This table brings together the volume per atom and density of 9 crystals of two elements. The numbers come from calculations with PBEsol+D3(BJ) in SIESTA 5.4.2. Mean atomic masses are included for reference. They come from the formulas, not from the calculations.

| crystal | structure | volume per atom (Å³) | density (g/cm³) | mean atomic mass (u) |
|---|---|---|---|---|
| CdTe | R3m | 33.50 | 5.9 | 120.00 |
| Bi2Te3 | R-3m | 32.55 | 8.2 | 160.15 |
| MgTe | R3m | 32.39 | 3.9 | 75.95 |
| MgTe | wurtzite | 32.37 | 3.9 | 75.95 |
| CaTe | rock salt | 29.94 | 4.6 | 83.84 |
| MgTe | NiAs type | 25.09 | 5.0 | 75.95 |
| MgS | P3m1 | 22.44 | 2.1 | 28.18 |
| HgF2 | fluorite | 13.53 | 9.8 | 79.53 |
| CaO | rock salt | 13.24 | 3.5 | 28.04 |

There is a general tendency for a larger volume per atom to come with a higher mean atomic mass, with some exceptions. An exception to this trend shows up with CaTe and MgTe (R3m). Although CaTe has the higher mean atomic mass of the two (83.84 u against 75.95 u), its volume per atom is smaller, at 29.94 Å³ against 32.39 Å³. A nearly equal mean atomic mass, 28.18 u for MgS and 28.04 u for CaO, does not mean a similar volume per atom: here it is 22.44 Å³ against 13.24 Å³.